## Net spin moments per atom of crystals that contain silver

For 17 crystals that contain silver, the net spin moments per atom were calculated with PBEsol in VASP 6.6.1, and the results are collected in the table. The mean atomic mass requires no calculation beyond the formula, so it is not a computed result.

```
crystal,mean atomic mass (u),net moment per atom (μB)
Eu6InAg (P-6m2),141.8,5.618
CrAgTe2 (R3m),103.8,0.753
CrAgTe2 (P-3m1),103.8,0.772
GaFe2AgTe4 (Fmm2),100.0,0.840
LiErAg2 (P4/mmm),97.5,0.612
CoAg3 (Cu3Au type),95.6,0.357
TiAg3 (P6_3/mmc),92.9,0.230
Ni2Ag3 (C2/m),88.2,0.085
Ni3Ag4Mo (R3m),87.9,0.125
MnAg (CsCl type),81.4,2.026
Nb2Co2CuAg (Pmma),79.2,0.166
Nb2Co2CuAg (Pmna),79.2,0.170
Nb3Co4Ag (R-3m),77.8,0.228
Mn2ZnAg (P4/mmm),70.8,0.000
CrAgS2 (R-3m),56.0,0.000
Cs2MnAgF6 (Fm-3m),54.3,0.400
LiNi3AgSnO8 (R3m),38.4,0.127
```

On the whole, the mean atomic mass and the net spin moment per atom rise together: where the mean atomic mass is higher, the net spin moment per atom is mostly larger too. Ni2Ag3 and Cs2MnAgF6 go against this tendency. The mean atomic mass of Ni2Ag3 is higher (88.2 u against 54.3 u), while its net spin moment per atom is smaller: 0.085 μB against 0.400 μB.